### Films that contain barium: band gap, ionisation energy and electron affinity

This section collects band gap, ionisation energy and electron affinity for 8 films that contain barium. All values are my own HSE06@PBE results from GPAW. I took the structures from an earlier relaxation at the PBE level.

```
crystal        crystal structure                     film  band gap (eV)  ionisation energy (eV)  electron affinity (eV)
BaF2(111)               fluorite                    7.2 Å            8.0                    8.95                   0.979
BaCl2(110)                     –  10 Å, Ba at the surface            6.0                    7.23                   1.203
BaClF(100)                P4/nmm                    6.6 Å            6.0                    7.02                   1.031
BaI2(010)                   Pnma                   10.9 Å            5.1                    7.32                   2.236
BaS(001)               rock salt                   12.9 Å            3.1                    4.89                   1.838
BaO(110)               rock salt                    7.9 Å            2.9                    3.86                   0.992
BaSe(110)              rock salt                   18.9 Å            2.5                    4.50                   2.026
Ba3ZnP2S(110)             P4/mmm                   16.5 Å            1.0                    3.81                   2.773
```

The ionisation energy ranges from 3.81 eV for Ba3ZnP2S(110) to 8.95 eV for BaF2(111). I see a general tendency for band gap and ionisation energy to increase together. The tendency does not hold for BaClF(100) and BaI2(010). Although BaClF(100) has the larger band gap, 6.0 eV compared with 5.1 eV, its ionisation energy of 7.02 eV is lower than the 7.32 eV of BaI2(010).